Crystals of space group P4/mmm: minimum optical phonon frequency, elastic constant C13 and elastic constant C44

The table below lists 16 crystals of space group P4/mmm with their minimum optical phonon frequency, elastic constant C13 and elastic constant C44, all calculated with PBEsol in the unnamed code.

| crystal | min. optical phonon at Γ (cm⁻¹) | C13 (GPa) | C44 (GPa) |
|---|---|---|---|
| TiVGe2 | 74 | 46 | 5.8 |
| ZrZn4Sb2As2 | 27 | 43 | 21.5 |
| InSb2BrO4 | 57 | 38 | 25.4 |
| NaLaPb2O6 | -136 | 74 | 33.9 |
| Ba2ZrPbO6 | 69 | 75 | 71.2 |
| ZrHfAsC | -52 | 50 | 73.5 |
| TiAlC2 | 215 | 130 | 85.9 |
| Ta5RuW4 | 46 | 185 | 86.7 |
| Pt5Rh | 54 | 243 | 94.0 |
| Al3Cu2Ru | 122 | 110 | 108.8 |
| Ti5Al4Cu | 82 | 100 | 114.5 |
| TiAlPt2 | 79 | 185 | 116.2 |
| NbAlCu2 | 150 | 139 | 124.3 |
| Al6Co3PtRu2 | 65 | 141 | 124.4 |
| AlGaRu2 | 146 | 169 | 134.8 |
| TaWSi2Ge2 | 128 | 99 | 187.0 |

There is a tendency for the elastic constant C44 to be higher where the elastic constant C13 is higher. An exception to this is Ta5RuW4 compared with TaWSi2Ge2. Its elastic constant C13 is higher (185 GPa against 99 GPa), and still its elastic constant C44 (86.7 GPa) is lower than that of TaWSi2Ge2 (187.0 GPa). In the phonon table, a negative frequency stands for an imaginary one. Any imaginary mode means the structure is not stable in this form.